### Crystals of space group P-6m2 that contain oxygen: calculated elastic constant C13 and mean nearest-neighbour distance

Table 1 lists the elastic constant C13 and mean nearest-neighbour distance of 11 crystals of space group P-6m2 that contain oxygen. I calculated all values with MACE-MPA-0 in MACE.

```
crystal    C13 (GPa)  mean nearest-neighbour distance (Å)
ScTaGeO          123                               2.3588
Nb4As2O          115                               2.3054
La2HfN2O2         68                               2.2883
KZn4BiO3          22                               2.1676
KZn4SbO3          24                               2.1518
KZn4AsO3          27                               2.1283
KZn4PO3           30                               2.1136
MgHfIn2O6         92                               2.0596
Sc2CoSnO6        118                               2.0288
AlGaAg2O4         67                               2.0225
Y2MnCoO6         127                               2.0025
```

The elastic constant C13 ranges from 22 GPa for KZn4BiO3 to 127 GPa for Y2MnCoO6. I see no systematic connection between the mean nearest-neighbour distance and the elastic constant C13 in these data. The series KZn4PO3 30 GPa, KZn4AsO3 27 GPa, KZn4SbO3 24 GPa, KZn4BiO3 22 GPa differs only in one element, taken down a group, and the elastic constant C13 falls monotonically along it. I find a mean elastic constant C13 of 26 GPa for the 4 crystals that contain potassium, and of 101 GPa for the rest.

These calculations leave open whether each crystal can be made. Some of the structures exist only on paper.